### Volume per atom and density of crystals of space group Imma: calculated values

We calculated the volume per atom and density of 12 crystals of space group Imma with MACE-MPA-0, running MACE 0.3.16, and the values are set out in the table below. The mean atomic mass listed in the table followed from the formula alone, not from the calculations.

```json
[
  {"crystal": "LaAu2", "mean atomic mass (u)": 178, "volume per atom (Å³)": 24.303, "density (g/cm³)": 12.1},
  {"crystal": "ScPdIr", "mean atomic mass (u)": 115, "volume per atom (Å³)": 17.237, "density (g/cm³)": 11.0},
  {"crystal": "ZrSnSe4", "mean atomic mass (u)": 88, "volume per atom (Å³)": 28.213, "density (g/cm³)": 5.2},
  {"crystal": "NbCoCu", "mean atomic mass (u)": 72, "volume per atom (Å³)": 13.130, "density (g/cm³)": 9.1},
  {"crystal": "PbZrO3", "mean atomic mass (u)": 69, "volume per atom (Å³)": 14.629, "density (g/cm³)": 7.9},
  {"crystal": "ZrSnS4", "mean atomic mass (u)": 56, "volume per atom (Å³)": 24.258, "density (g/cm³)": 3.9},
  {"crystal": "Zr3NbN4", "mean atomic mass (u)": 53, "volume per atom (Å³)": 11.954, "density (g/cm³)": 7.3},
  {"crystal": "InCuSnO4", "mean atomic mass (u)": 52, "volume per atom (Å³)": 13.305, "density (g/cm³)": 6.4},
  {"crystal": "TaNbO5", "mean atomic mass (u)": 51, "volume per atom (Å³)": 14.337, "density (g/cm³)": 5.9},
  {"crystal": "CaRuO3", "mean atomic mass (u)": 38, "volume per atom (Å³)": 11.817, "density (g/cm³)": 5.3},
  {"crystal": "YScO3", "mean atomic mass (u)": 36, "volume per atom (Å³)": 12.866, "density (g/cm³)": 4.7},
  {"crystal": "Li2NbMnO4", "mean atomic mass (u)": 28, "volume per atom (Å³)": 10.533, "density (g/cm³)": 4.4}
]
```

The volume per atom and the mean atomic mass went largely together: a larger volume per atom usually came with a higher mean atomic mass. This did not hold for ZrSnS4 and NbCoCu. The volume per atom of ZrSnS4 was larger (24.258 Å³ against 13.130 Å³), while its mean atomic mass was lower (56 u against 72 u). Although LaAu2 and ZrSnS4 hardly differed in volume per atom (24.303 Å³ against 24.258 Å³), they differed clearly in mean atomic mass, which was 178 u for LaAu2 and 56 u for ZrSnS4. The largest volume per atom in the table was that of ZrSnSe4, 28.213 Å³, and the smallest was that of Li2NbMnO4, 10.533 Å³. Averaged over the 3 crystals that contain tin, the volume per atom came to 21.925 Å³, against 14.534 Å³ for the remaining crystals.